# Crystals that contain titanium and their volume per atom, shear modulus and transverse speed of sound

The table lists the volume per atom, shear modulus and transverse speed of sound of 10 crystals that contain titanium. We calculate all values with PET-MAD-S 1.6 in UPET 0.3.1.

```
crystal            volume per atom (Å³)  shear modulus (GPa)  transverse speed of sound (km/s)
TiWSn4 (Fdd2)                     21.22                47.96                              2.28
HfTiGe2 (Amm2)                    17.12                38.45                              2.07
TiTaMo2 (Heusler)                 16.45                47.33                              2.11
TiTaW6 (Pmmm)                     16.22                97.57                              2.39
Ti2AlGa (Pmmm)                    15.76                68.18                              3.67
TiRu (CsCl type)                  14.52               102.89                              3.48
HfTiB2 (Pmc2_1)                   11.80               153.07                              4.19
Zr2HfTiN4 (C2/m)                  11.42               133.62                              3.98
ZrTi2N3 (Immm)                    10.48               142.95                              4.86
Ti2W3CN4 (P3m1)                   10.03               181.66                              3.92
```

- Crystals with a higher shear modulus tend to have a smaller volume per atom.
- Compared with HfTiGe2, TiWSn4 goes against the trend. It has a higher shear modulus, 47.96 GPa instead of 38.45 GPa, and still its volume per atom of 21.22 Å³ is larger than the 17.12 Å³ of HfTiGe2.
- The volume per atom ranges from 10.03 Å³ for Ti2W3CN4 up to 21.22 Å³ for TiWSn4.
- With a shear modulus of 47.96 GPa for TiWSn4 and 47.33 GPa for TiTaMo2, the two crystals are almost equal in this respect, yet the volume per atom is 21.22 Å³ for TiWSn4 and 16.45 Å³ for TiTaMo2.